**Calculated effective electron mass and band gap for crystals of four elements**

This brief covers 15 crystals of four elements. The effective electron mass and band gap in the table come from my MS2 calculations in GPAW. The crystal structures were relaxed beforehand with r2SCAN. Mean atomic masses come from the chemical formulas and are not part of the computed results.

```
crystal             electron mass (mₑ)  mean atomic mass (u)  band gap (eV)
MgCdW2O8 (P2)                    2.423                  52.7          3.332
TaNb2VO10 (Pm)                   1.965                  41.3          1.776
Rb2Pt3Se2S2 (Cmmm)               0.829                 108.7          1.409
Rb2Pt3Se2S2 (Fmm2)               0.793                 108.7          1.429
NaCNO (R3m)                      0.630                  16.3          4.824
NaLiMg2F6 (Amm2)                 0.566                  19.3          7.632
BaHfAl2O6 (P4/mmm)               0.535                  46.6          2.228
HfAl2PbO6 (P4/mmm)               0.494                  53.6          2.171
BaSrHf2O6 (Fm-3m)                0.470                  67.8          3.929
Sc2GaInO6 (R3)                   0.405                  37.0          3.511
Cs2AgSbCl6 (Fm-3m)               0.365                  70.8          1.449
Mg2GeSnO6 (Cc)                   0.363                  33.6          2.475
HfTiPb2O6 (P4mm)                 0.308                  73.7          2.478
Sc2GaInSe6 (R3)                  0.276                  74.8          1.255
ZnIn4CdO8 (F-43m)                0.176                  54.6          1.269
```

For effective electron mass, the range runs from 0.176 mₑ for ZnIn4CdO8 up to 2.423 mₑ for MgCdW2O8. Sorting by band gap does not bring the effective electron mass into any recognisable order.